# Calculated values of mean nearest-neighbour distance, ionisation energy, electron affinity and band gap for films with (11-20) faces

We calculated the mean nearest-neighbour distance, ionisation energy, electron affinity and band gap of 16 films with (11-20) faces with PBE, running VASP, and the values are set out in the table below.

```
crystal           crystal structure    film  mean nearest-neighbour distance (Å)  ionisation energy (eV)  electron affinity (eV)  band gap (eV)
Al4C3(11-20)                   R-3m   5.0 Å                                 1.96                     4.6                   4.367           0.27
In2TeC(11-20)                   R3m   8.0 Å                                 2.35                     4.8                   4.209           0.64
YAlO3(11-20)                   R-3c   8.0 Å                                 1.95                     6.4                   2.504           3.86
CaClF(11-20)               P6_3/mmc   3.9 Å                                 2.39                     8.1                   2.637           5.43
Ga5As3P2(11-20)                 R3m   8.0 Å                                 2.40                     5.1                   3.958           1.15
In3As2P(11-20)                 P3m1   6.5 Å                                 2.62                     5.0                   4.400           0.62
AlGaPN(11-20)                  P3m1   5.3 Å                                 1.98                     5.4                   4.446           0.99
Zn5Se4S(11-20)                  R3m   8.0 Å                                 2.39                     5.8                   3.853           1.94
SiPbC2(11-20)                P6_3mc   6.8 Å                                 1.82                     3.7                   3.207           0.48
AlGaO3(11-20)                   R-3   9.9 Å                                 1.87                     7.1                   4.844           2.21
PbSbAsO6(11-20)                P312  10.4 Å                                 1.93                     7.2                   4.752           2.45
Li2IrReO6(11-20)                R-3   5.1 Å                                 1.87                     5.0                   4.581           0.39
CsNaCl2(11-20)                 R-3m   4.4 Å                                 2.85                     5.9                   1.396           4.50
HgSnPN(11-20)                  P3m1   7.9 Å                                 2.19                     5.2                   4.530           0.64
Al2GaAsP2(11-20)               P3m1   5.9 Å                                 2.38                     5.5                   4.993           0.46
GaInSb2(11-20)                 P3m1   6.8 Å                                 2.73                     4.9                   4.325           0.56
```

As a tendency, the ionisation energy increased along with the band gap across the table. An exception was found in In2TeC(11-20) and Al2GaAsP2(11-20). Although the band gap was larger for In2TeC(11-20) (0.64 eV) than for Al2GaAsP2(11-20) (0.46 eV), the ionisation energy of In2TeC(11-20) was lower: 4.8 eV against 5.5 eV. Of all the crystals listed, CaClF(11-20) had the largest band gap and Al4C3(11-20) the smallest.